# Overview of the calculated degree of spin polarisation near the Fermi level and density of states near the Fermi level of crystals of three elements

The table reports degree of spin polarisation near the Fermi level and density of states near the Fermi level for 18 crystals of three elements. These values were not measured but calculated, with LDA in CP2K 2026.2. The geometries used here had been obtained beforehand by relaxation with PBE+D3(BJ).

```
crystal	structure	degree of spin polarisation (%)	DOS within 0.2 eV of the Fermi level (states/eV per atom)
V2Se2S	P-3m1	93.7	0.65
Fe2AsI	P4mm	4.3	0.52
Mn2Sb2Te5	P-3m1	10.4	0.21
VSnSe4	P-3m1	67.9	0.45
VBiS4	P-6m2	27.8	0.75
VBiSe4	P-6m2	22.5	0.58
MnGa2S4	R3m	11.5	0.25
VSn2S6	P-3m1	84.2	0.30
Fe4Te3S	I4mm	10.6	0.79
VBrO	Pmmn	100.0	0.82
Fe2PBr	P4mm	14.2	0.60
VSnS4	P2/m	48.2	0.47
VSeS	P6_3mc	23.5	0.61
VSnSe4	P2/m	37.4	0.57
VSnSe4	C2/m	31.9	0.60
TiVS4	P-3m1	6.5	0.49
TiPS3	R-3	10.9	0.55
VTeSe	P3m1	0.4	0.70
```

Values of the density of states near the Fermi level range from 0.21 states/eV per atom for Mn2Sb2Te5 to 0.82 states/eV per atom for VBrO. No clear relation between density of states near the Fermi level and degree of spin polarisation near the Fermi level is apparent in this table.